Calculated electron affinity, band gap and ionisation energy of films that contain oxygen

Below are 17 films that contain oxygen. Their electron affinity, band gap and ionisation energy were calculated using LDA as implemented in VASP. Before the calculations, the structures were relaxed using PBE.

```json
[
  {"crystal": "CO2(100)", "crystal structure": "P4_12_12", "film": "8.2 Å", "electron affinity (eV)": 4.718, "band gap (eV)": 4.9, "ionisation energy (eV)": 9.651},
  {"crystal": "SiO2(110)", "crystal structure": "C222_1", "film": "4.4 Å", "electron affinity (eV)": 3.390, "band gap (eV)": 5.3, "ionisation energy (eV)": 8.660},
  {"crystal": "TiO2(100)", "crystal structure": "P4_2/mnm", "film": "7.0 Å", "electron affinity (eV)": 6.128, "band gap (eV)": 2.0, "ionisation energy (eV)": 8.079},
  {"crystal": "NbVO5(010)", "crystal structure": "Cm", "film": "5.6 Å", "electron affinity (eV)": 5.487, "band gap (eV)": 2.0, "ionisation energy (eV)": 7.489},
  {"crystal": "ZrO2(001)", "crystal structure": "P2_1/c", "film": "8.0 Å", "electron affinity (eV)": 3.664, "band gap (eV)": 3.8, "ionisation energy (eV)": 7.464},
  {"crystal": "HfO2(001)", "crystal structure": "P2_1/c", "film": "13.2 Å", "electron affinity (eV)": 3.789, "band gap (eV)": 3.6, "ionisation energy (eV)": 7.425},
  {"crystal": "Al2O3(100)", "crystal structure": "C2/m", "film": "11.6 Å", "electron affinity (eV)": 3.112, "band gap (eV)": 4.2, "ionisation energy (eV)": 7.279},
  {"crystal": "LaNbO4(001)", "crystal structure": "I4_1/a", "film": "8.8 Å", "electron affinity (eV)": 3.428, "band gap (eV)": 3.8, "ionisation energy (eV)": 7.218},
  {"crystal": "Ge2N2O(010)", "crystal structure": "Cmc2_1", "film": "11.7 Å", "electron affinity (eV)": 5.248, "band gap (eV)": 1.7, "ionisation energy (eV)": 6.928},
  {"crystal": "ZrHfO4(001)", "crystal structure": "P2_1/c", "film": "8.1 Å", "electron affinity (eV)": 3.469, "band gap (eV)": 3.2, "ionisation energy (eV)": 6.670},
  {"crystal": "MgSiO3(11-20)", "crystal structure": "R3c", "film": "4.9 Å", "electron affinity (eV)": 3.520, "band gap (eV)": 3.1, "ionisation energy (eV)": 6.645},
  {"crystal": "MgZnO2(11-20)", "crystal structure": "P3m1", "film": "6.6 Å", "electron affinity (eV)": 4.013, "band gap (eV)": 2.1, "ionisation energy (eV)": 6.162},
  {"crystal": "NaAuO2(100)", "crystal structure": "C2/m", "film": "11.9 Å", "electron affinity (eV)": 5.099, "band gap (eV)": 0.8, "ionisation energy (eV)": 5.875},
  {"crystal": "CdPdO2(110)", "crystal structure": "Pmna", "film": "7.0 Å", "electron affinity (eV)": 5.266, "band gap (eV)": 0.3, "ionisation energy (eV)": 5.610},
  {"crystal": "La4Y2O9(001)", "crystal structure": "C2/m", "film": "8.8 Å", "electron affinity (eV)": 1.762, "band gap (eV)": 3.5, "ionisation energy (eV)": 5.283},
  {"crystal": "Cu2O(111)", "crystal structure": "Pn-3m", "film": "9.9 Å", "electron affinity (eV)": 4.748, "band gap (eV)": 0.5, "ionisation energy (eV)": 5.251},
  {"crystal": "BaO2(001)", "crystal structure": "I4/mmm", "film": "3.5 Å", "electron affinity (eV)": 2.057, "band gap (eV)": 2.5, "ionisation energy (eV)": 4.606}
]
```

On the whole, the band gap is smaller where the electron affinity is larger. Not every pair fits. CO2(100) has an electron affinity of 4.718 eV and BaO2(001) one of 2.057 eV, yet the band gap of CO2(100) (4.9 eV) is larger than that of BaO2(001) (2.5 eV).